Below are 7 sheets that contain bismuth. For each, the table gives band gap and energy above the bulk, calculated with rev-vdW-DF2 in Quantum ESPRESSO 7.5.

```json
[
  {"crystal": "GeBiSbSe4", "form": "2 layers", "band gap (eV)": 0.00, "energy above the bulk (J/m²)": 0.394},
  {"crystal": "GeBi2Te3Se", "form": "single layer", "band gap (eV)": 0.17, "energy above the bulk (J/m²)": 0.383},
  {"crystal": "Bi3SbTe6", "form": "2 layers", "band gap (eV)": 0.50, "energy above the bulk (J/m²)": 0.354},
  {"crystal": "BiSbTe3", "form": "3 layers", "band gap (eV)": 0.36, "energy above the bulk (J/m²)": 0.345},
  {"crystal": "Bi3SbTe4S2", "form": "2 layers", "band gap (eV)": 0.49, "energy above the bulk (J/m²)": 0.335},
  {"crystal": "Ge2BiSbSe5", "form": "single layer", "band gap (eV)": 0.67, "energy above the bulk (J/m²)": 0.317},
  {"crystal": "Bi2Se3", "form": "2 layers", "band gap (eV)": 0.51, "energy above the bulk (J/m²)": 0.316}
]
```

Compare the two ends. Ge2BiSbSe5 shows the largest band gap, 0.67 eV. GeBiSbSe4 shows the smallest band gap, 0.00 eV. In most cases, the energy above the bulk is lower when the band gap is larger. This is a tendency, not a law. Bi3SbTe6 goes against this. Its band gap is larger than that of BiSbTe3, 0.50 eV against 0.36 eV. Yet its energy above the bulk is higher: 0.354 J/m² against 0.345 J/m².